Results for crystals of space group C2/m: density, band gap and volume per atom

I computed the density, band gap and volume per atom for 9 crystals of space group C2/m with LDA, using CP2K, and collect the results in the following table. Unlike the other columns, the mean atomic mass comes from the formula and not from any calculation.

| crystal | mean atomic mass (u) | density (g/cm³) | band gap (eV) | volume per atom (Å³) |
|---|---|---|---|---|
| Y2C3N6 | 27 | 3.73 | 2.269 | 12.05 |
| ZnSn2O3 | 58 | 6.22 | 1.350 | 15.61 |
| Zn3SiGe2N6 | 38 | 7.01 | 1.123 | 8.95 |
| ZrTiO4 | 34 | 4.50 | 2.709 | 12.49 |
| Co2CuBiO4 | 57 | 8.61 | 0.000 | 10.95 |
| YInCu2O4 | 49 | 5.80 | 1.173 | 14.12 |
| Y2GeI2 | 101 | 5.52 | 0.000 | 30.31 |
| CsLaNi4As4 | 81 | 7.27 | 0.000 | 18.43 |
| Zn6Te5Se | 92 | 7.10 | 0.000 | 21.62 |

The band gap and the mean atomic mass tend to move in opposite directions: where the band gap is larger, the mean atomic mass is mostly lower. One counterexample is ZnSn2O3 compared with Zn3SiGe2N6. Its band gap is larger (1.350 eV versus 1.123 eV), while its mean atomic mass is higher (58 u versus 38 u).